Calculations with PBE in Quantum ESPRESSO 7.5 give the defect formation energy, outward shift of the neighbours and maximum shift of a host atom listed below for 9 caesium vacancies.

```
crystal,crystal structure,defect,defect formation energy (eV),mean outward shift of neighbours (Å),max. shift of a host atom (Å)
CsCdF3,cubic perovskite,"Cs vacancy, cell of 39 atoms",5.7,0.10,0.10
Cs2AgSbCl6,Fm-3m,"Cs vacancy, cell of 29 atoms",4.0,0.05,0.13
Cs3Sb2Br9,P-3m1,"Cs vacancy (site 2 of 2), cell of 27 atoms",4.1,0.00,0.17
Cs2NbF6,P-3m1,"Cs vacancy, cell of 26 atoms",1.1,0.07,0.29
Cs2LiInBr6,Fm-3m,"Cs vacancy, cell of 29 atoms",4.9,0.04,0.23
Cs2SrV4O12,P4/mmm,"Cs vacancy, cell of 37 atoms",5.0,0.04,0.12
CsH,CsCl type,"Cs vacancy, cell of 31 atoms",1.9,0.14,0.39
CsBr,I4/mmm,"Cs vacancy, −1.5% biaxial strain in the (001) plane, cell of 31 atoms",0.9,0.15,0.19
CsClO4,F-43m,"Cs vacancy, cell of 23 atoms",5.8,0.01,0.01
```

Crystals with a larger maximum shift of a host atom tend to have a lower defect formation energy. An exception is found in the Cs vacancy in Cs2LiInBr6 and the Cs vacancy in Cs2AgSbCl6: although the maximum shift of a host atom of the Cs vacancy in Cs2LiInBr6 is larger (0.23 Å against 0.13 Å), its defect formation energy is higher than that of the Cs vacancy in Cs2AgSbCl6 (4.9 eV against 4.0 eV). The defect formation energy is highest for the Cs vacancy in CsClO4, at 5.8 eV, and lowest for the Cs vacancy in CsBr, at 0.9 eV.